The table below gives calculated change in volume per atom, density of states near the Fermi level and distance to the site's neighbours for 17 point defects in crystals that contain tin, obtained with PBE as implemented in GPAW.

```json
[
  {"crystal": "Si5Ge2SnC4", "crystal structure": "P3m1", "defect": "5% Ga", "change in volume (%)": 0.59, "DOS within 0.4 eV of the Fermi level (states/eV per atom)": 0.124, "mean distance to neighbours (Å)": 2.15},
  {"crystal": "SnGeSiC", "crystal structure": "R3m", "defect": "Ga-doped, cell of 32 atoms", "change in volume (%)": -0.42, "DOS within 0.4 eV of the Fermi level (states/eV per atom)": 0.239, "mean distance to neighbours (Å)": 2.35},
  {"crystal": "Si3Ge4Sn", "crystal structure": "P3m1", "defect": "Ga-doped, cell of 32 atoms", "change in volume (%)": -1.63, "DOS within 0.4 eV of the Fermi level (states/eV per atom)": 0.087, "mean distance to neighbours (Å)": 2.46},
  {"crystal": "Ge3Sn", "crystal structure": "P3m1", "defect": "25% Ga", "change in volume (%)": -2.96, "DOS within 0.4 eV of the Fermi level (states/eV per atom)": 0.155, "mean distance to neighbours (Å)": 2.49},
  {"crystal": "Si2Ge3Sn5", "crystal structure": "Cm", "defect": "16.7% Al", "change in volume (%)": 0.02, "DOS within 0.4 eV of the Fermi level (states/eV per atom)": 0.163, "mean distance to neighbours (Å)": 2.60},
  {"crystal": "LaCu2Sn2", "crystal structure": "P4/nmm", "defect": "25% Sb", "change in volume (%)": -0.08, "DOS within 0.4 eV of the Fermi level (states/eV per atom)": 0.312, "mean distance to neighbours (Å)": 2.63},
  {"crystal": "SiGe3Sn2", "crystal structure": "P3m1", "defect": "Sb-doped, cell of 24 atoms", "change in volume (%)": 1.04, "DOS within 0.4 eV of the Fermi level (states/eV per atom)": 0.157, "mean distance to neighbours (Å)": 2.70},
  {"crystal": "Ge7Sn3", "crystal structure": "Cm", "defect": "16.7% Sb", "change in volume (%)": 1.27, "DOS within 0.4 eV of the Fermi level (states/eV per atom)": 0.165, "mean distance to neighbours (Å)": 2.78},
  {"crystal": "MnCu2SnS4", "crystal structure": "I-42m", "defect": "25% Br", "change in volume (%)": 10.97, "DOS within 0.4 eV of the Fermi level (states/eV per atom)": 0.286, "mean distance to neighbours (Å)": 2.80},
  {"crystal": "CuAuSn2", "crystal structure": "P3m1", "defect": "16.7% Li", "change in volume (%)": -0.91, "DOS within 0.4 eV of the Fermi level (states/eV per atom)": 0.349, "mean distance to neighbours (Å)": 2.82},
  {"crystal": "CuAu2Sn3", "crystal structure": "P-31m", "defect": "25% Ga", "change in volume (%)": 1.22, "DOS within 0.4 eV of the Fermi level (states/eV per atom)": 0.410, "mean distance to neighbours (Å)": 2.86},
  {"crystal": "Ge2Sn", "crystal structure": "P-3m1", "defect": "Bi-doped, cell of 24 atoms", "change in volume (%)": 1.59, "DOS within 0.4 eV of the Fermi level (states/eV per atom)": 0.210, "mean distance to neighbours (Å)": 2.86},
  {"crystal": "AuSn4", "crystal structure": "Ccce", "defect": "25% Ag", "change in volume (%)": 0.32, "DOS within 0.4 eV of the Fermi level (states/eV per atom)": 0.428, "mean distance to neighbours (Å)": 2.93},
  {"crystal": "GeSn", "crystal structure": "P4/nmm", "defect": "B-doped, cell of 32 atoms", "change in volume (%)": -2.18, "DOS within 0.4 eV of the Fermi level (states/eV per atom)": 0.522, "mean distance to neighbours (Å)": 2.96},
  {"crystal": "LiSnTeSe", "crystal structure": "R3m", "defect": "14.3% Br", "change in volume (%)": 2.18, "DOS within 0.4 eV of the Fermi level (states/eV per atom)": 0.355, "mean distance to neighbours (Å)": 2.99},
  {"crystal": "LiAuSn", "crystal structure": "P6_3/mmc", "defect": "25% Cd", "change in volume (%)": 3.50, "DOS within 0.4 eV of the Fermi level (states/eV per atom)": 0.299, "mean distance to neighbours (Å)": 3.15},
  {"crystal": "CuAg2Sn", "crystal structure": "P2_1/m", "defect": "25% Pb, −1.2% biaxial strain in the (001) plane", "change in volume (%)": 13.50, "DOS within 0.4 eV of the Fermi level (states/eV per atom)": 0.328, "mean distance to neighbours (Å)": 3.20}
]
```

The highest density of states near the Fermi level in the table belongs to B-doped GeSn (0.522 states/eV per atom), and the lowest to Ga-doped Si3Ge4Sn (0.087 states/eV per atom). As a rule, though not without exception, a larger distance to the site's neighbours is accompanied by a higher density of states near the Fermi level in this set. One counter-example is LiAuSn with 25% Cd, whose distance to the site's neighbours of 3.15 Å is larger than the 2.86 Å of CuAu2Sn3 with 25% Ga. Even so, its density of states near the Fermi level is lower, at 0.299 states/eV per atom compared with 0.410 states/eV per atom. Sb-doped SiGe3Sn2 and Ga-doped SnGeSiC also run against the trend. At 2.70 Å, the distance to the site's neighbours of Sb-doped SiGe3Sn2 is larger than that of Ga-doped SnGeSiC, which is 2.35 Å. Even so, Sb-doped SiGe3Sn2 has the lower density of states near the Fermi level: 0.157 states/eV per atom, compared with 0.239 states/eV per atom for Ga-doped SnGeSiC.